Tabulated density, band gap and volume per atom of crystals that contain indium

Calculations with r2SCAN0 in VASP 6.6.1 provided the density, band gap and volume per atom of 6 crystals that contain indium, which are listed in the table below. The calculations say nothing about whether these crystals can all be made. Some of them exist only on paper.

```
crystal,structure,density (g/cm³),band gap (eV),volume per atom (Å³)
GaInAs2,P3m1,5.5,1.361,25.08
InCdPS,R3m,4.8,2.547,25.23
InP,zinc blende,4.8,2.453,25.26
InCdAsS,R3m,5.2,1.873,26.58
AlInSbAs,P3m1,5.0,1.507,28.30
InCdSbS,R3m,5.3,1.191,29.91
```

The density rises steadily along the series InCdPS 4.8 g/cm³, InCdAsS 5.2 g/cm³, InCdSbS 5.3 g/cm³, in which one element descends its group of the periodic table. Crystals with a larger band gap tend to have a lower density. The comparison of GaInAs2 with InCdSbS departs from the trend: the band gap is 1.361 eV for GaInAs2 and 1.191 eV for InCdSbS, but the density is 5.5 g/cm³ and 5.3 g/cm³, so GaInAs2 has the higher value. Of the crystals in the table, 3 contain arsenic. Their mean density is 5.2 g/cm³, against 5.0 g/cm³ for the others.